The table below lists the surface energy and mean nearest-neighbour distance of 8 films with (0001) faces, calculated with PET-OMAD-S+D3(BJ) in UPET 0.3.1.

<table>
<tr><th>crystal</th><th>crystal structure</th><th>film</th><th>surface energy (J/m²)</th><th>mean nearest-neighbour distance (Å)</th></tr>
<tr><td>GeO2(0001)</td><td>P3_121</td><td>11.2 Å</td><td>1.220</td><td>1.746</td></tr>
<tr><td>Sn3N4(0001)</td><td>P6_3/m</td><td>8.7 Å</td><td>1.944</td><td>2.006</td></tr>
<tr><td>Si3N4(0001)</td><td>P6_3/m</td><td>5.9 Å</td><td>3.116</td><td>1.661</td></tr>
<tr><td>AlGaO3(0001)</td><td>R-3</td><td>4.4 Å</td><td>1.607</td><td>1.805</td></tr>
<tr><td>Rh2O3(0001)</td><td>R-3c</td><td>6.9 Å</td><td>1.896</td><td>1.950</td></tr>
<tr><td>Ge3N4(0001)</td><td>P6_3/m</td><td>4.7 Å</td><td>2.451</td><td>1.782</td></tr>
<tr><td>MgSnO3(0001)</td><td>R-3</td><td>9.4 Å</td><td>1.369</td><td>1.988</td></tr>
<tr><td>CrSi2(0001)</td><td>P6_422</td><td>6.3 Å</td><td>2.834</td><td>2.412</td></tr>
</table>

The mean nearest-neighbour distance does not follow the surface energy in any clear way here. The highest surface energy in the table belongs to Si3N4(0001) (3.116 J/m²), the lowest to GeO2(0001) (1.220 J/m²).